For 11 crystals that contain sodium, the band gaps were calculated with HSE06@PBE using GPAW, and the results are collected in the table below. Note on method: the structures were relaxed with PBEsol ahead of, and independently of, the calculations reported here. Mean atomic masses are included for reference. They are fixed by the composition and do not come from the calculations.

<table>
<tr><th>crystal</th><th>structure</th><th>band gap (eV)</th><th>mean atomic mass (u)</th></tr>
<tr><td>Na2Cd3Te4</td><td>P-43m</td><td>1.66</td><td>99.3</td></tr>
<tr><td>Na2CdSnTe4</td><td>I-42m</td><td>0.85</td><td>98.4</td></tr>
<tr><td>Na2Cd3Se3S</td><td>R3m</td><td>1.83</td><td>72.5</td></tr>
<tr><td>BaNaHfNbO6</td><td>F-43m</td><td>4.36</td><td>52.8</td></tr>
<tr><td>Na3Li3I2Cl4</td><td>P2/m</td><td>3.97</td><td>40.4</td></tr>
<tr><td>NaAgB2S4</td><td>I422</td><td>2.61</td><td>35.1</td></tr>
<tr><td>Na3AlSiSe</td><td>Ima2</td><td>1.26</td><td>33.8</td></tr>
<tr><td>Na2GeO3</td><td>Cmc2_1</td><td>4.85</td><td>27.8</td></tr>
<tr><td>Na2CaZnF6</td><td>P4/mmm</td><td>6.36</td><td>26.5</td></tr>
<tr><td>NaLiS</td><td>half-Heusler</td><td>4.16</td><td>20.7</td></tr>
<tr><td>NaLiO</td><td>half-Heusler</td><td>4.60</td><td>15.3</td></tr>
</table>

The band gap ranges from 0.85 eV for Na2CdSnTe4 up to 6.36 eV for Na2CaZnF6. Crystals with a higher mean atomic mass tend, on the whole, to have a smaller band gap. An exception is BaNaHfNbO6 compared with Na3AlSiSe: although the mean atomic mass of BaNaHfNbO6 is higher (52.8 u against 33.8 u), its band gap is larger (4.36 eV against 1.26 eV). Splitting the table, the 3 entries that contain cadmium average 1.45 eV in band gap, compared with 4.02 eV for the others.